Table of formation energy, maximum zone-centre phonon frequency without LO shift, mean nearest-neighbour distance and minimum optical phonon frequency for crystals that contain copper

The table lists the formation energy, maximum zone-centre phonon frequency without LO shift, mean nearest-neighbour distance and minimum optical phonon frequency of 11 crystals that contain copper, calculated with PET-OMat-S in UPET.

| crystal | structure | formation energy (eV/atom) | max. phonon at Γ, no LO shift (cm⁻¹) | mean nearest-neighbour distance (Å) | min. optical phonon at Γ (cm⁻¹) |
|---|---|---|---|---|---|
| Cu2B2SeS3 | C2 | -0.2836 | 630.7 | 2.047 | 77 |
| ZnCuS4 | P2_1/c | -0.2252 | 493.2 | 2.199 | 77 |
| RbTiCuN2 | P-4m2 | -0.5575 | 517.2 | 2.216 | 63 |
| AlCuIr | half-Heusler | 0.0038 | 270.3 | 2.463 | 177 |
| TaCu | C2/m | 0.2454 | 266.4 | 2.513 | 58 |
| Co2NiCu2Ru3 | C222 | 0.2161 | 268.5 | 2.555 | 93 |
| Al2CuRu | Cmme | -0.4987 | 475.5 | 2.560 | 116 |
| Al3Cu3Ag2 | C2/m | -0.0653 | 308.6 | 2.567 | -67 |
| InCuTe2 | P-4m2 | -0.2817 | 168.8 | 2.670 | 44 |
| NiCuAgSn | Pmn2_1 | -0.0001 | 196.3 | 2.680 | 32 |
| InCuAu2 | Pmmm | -0.0881 | 147.5 | 2.882 | 33 |

Of all the crystals listed, InCuAu2 has the largest mean nearest-neighbour distance (2.882 Å) and Cu2B2SeS3 the smallest (2.047 Å). In most cases, a crystal with a higher maximum zone-centre phonon frequency without LO shift has a smaller mean nearest-neighbour distance. Against this tendency, Al3Cu3Ag2 has a higher maximum zone-centre phonon frequency without LO shift than TaCu (308.6 cm⁻¹ against 266.4 cm⁻¹) and still a larger mean nearest-neighbour distance (2.567 Å against 2.513 Å). Should the phonon table contain a negative frequency, read it as an imaginary frequency. The structure is then not stable in the form that was computed. These results say nothing about whether every crystal listed can actually be made. Some are known only on paper.